Calculated electron affinity and net spin moment per atom of films with (110) faces

The following table holds the electron affinity and net spin moment per atom of 6 films with (110) faces. All values come from calculations with r2SCAN in VASP.

```
crystal         crystal structure    film  electron affinity (eV)  net moment per atom (μB)
NiAsO4(110)                I4_1md  13.2 Å                    7.46                     0.167
Ba2FeBiO6(110)              Fm-3m   5.8 Å                    4.38                     0.300
Cs2TlMoF6(110)              Fm-3m  10.1 Å                    2.20                     0.300
NbVO4(110)                 I4_1md   7.0 Å                    4.92                     0.333
Rb2NaCoF6(110)              Fm-3m   6.1 Å                    5.24                     0.400
TaCrO4(110)                I4_1md   9.3 Å                    5.14                     0.500
```

The net spin moment per atom spans from 0.167 μB for NiAsO4(110) to 0.500 μB for TaCrO4(110). The net spin moment per atom does not follow the electron affinity in any clear way across these crystals.